# Results for nitrogen interstitials: defect formation energy and maximum gap near the Fermi level

We calculated the defect formation energy and maximum gap near the Fermi level of 6 nitrogen interstitials with LDA, using GPAW 26.7.0. The values are collected below.

| crystal | crystal structure | defect | defect formation energy (eV) | max. gap near the Fermi level (eV) |
|---|---|---|---|---|
| Al2GaN3 | P-3m1 | N interstitial, cell of 25 atoms | 4.8 | 2.32 |
| Si3Ge3N8 | P-6 | N interstitial, cell of 29 atoms | 4.5 | 1.96 |
| SiGeN2O | Cc | N interstitial, cell of 31 atoms | 3.3 | 1.80 |
| Ge3N4 | P6_3/m | N interstitial, cell of 29 atoms | 4.9 | 0.75 |
| Mg2SiSnN4 | I-4 | N interstitial, cell of 33 atoms | 3.1 | 0.50 |
| YAl2In2N5 | R3m | N interstitial, cell of 41 atoms | 1.3 | 0.42 |

The largest maximum gap near the Fermi level in the table belongs to the N interstitial in Al2GaN3 (2.32 eV), the smallest to the N interstitial in YAl2In2N5 (0.42 eV). There is a general tendency for the defect formation energy to be higher in crystals where the maximum gap near the Fermi level is larger. An exception appears with the N interstitial in Si3Ge3N8, whose maximum gap near the Fermi level of 1.96 eV exceeds that of the N interstitial in Ge3N4 (0.75 eV). Its defect formation energy, 4.5 eV, is nevertheless lower than that of the N interstitial in Ge3N4, 4.9 eV. All defects are treated as neutral. Defect energies refer to exchange of atoms with the pure elements.